Gap between filled and empty levels and defect formation energy of point defects in crystals that contain selenium

Gap between filled and empty levels and defect formation energy of 9 point defects in crystals that contain selenium, from PBEsol calculations in VASP 6.6.1.

```
crystal     crystal structure                                                                       defect  gap between filled and empty levels (eV)  defect formation energy (eV)
CsAsSe2                P2_1/c                                   Se vacancy (site 4 of 4), cell of 31 atoms                                       0.9                         1.040
Zn2TeSe                   R3m  Se interstitial, +0.5% biaxial strain in the (0001) plane, cell of 29 atoms                                       0.9                         1.500
Cd3Te2Se                 P3m1                            Te-on-Se antisite (site 2 of 2), cell of 36 atoms                                       0.4                         0.301
ZnHgSeS                   R3m                                           Hg-on-S antisite, cell of 28 atoms                                       0.3                         2.079
BiSb3Te5Se                  –                            Sb vacancy (site 3 of 3), sheet, cell of 19 atoms                                       0.0                         1.548
Ga2SeS                      –                                   Ga-on-Se antisite, sheet, cell of 32 atoms                                       0.0                         3.190
Pb4Se3S                P4/mmm                                                  S vacancy, cell of 31 atoms                                       0.0                         2.186
Hg3Te2Se                 P3m1                                   Te vacancy (site 1 of 2), cell of 23 atoms                                       0.0                         1.751
Na2SeO3                  P321                                                 Se vacancy, cell of 35 atoms                                       0.0                         7.684
```

Of all entries, the Se vacancy in Na2SeO3 has the highest defect formation energy and the Te-on-Se antisite in Cd3Te2Se the lowest defect formation energy, with 7.684 eV and 0.301 eV. On the whole, the higher the defect formation energy, the smaller the gap between filled and empty levels. Against the trend, the Hg-on-S antisite in ZnHgSeS has a higher defect formation energy than the Sb vacancy in BiSb3Te5Se, 2.079 eV against 1.548 eV, while its gap between filled and empty levels of 0.3 eV is larger than the 0.0 eV of the Sb vacancy in BiSb3Te5Se. Mean defect formation energy: 1.275 eV for the 4 crystals that contain tellurium, 3.236 eV for the rest. Neutral defects only, with energies taken relative to the pure elements as the source and sink of atoms.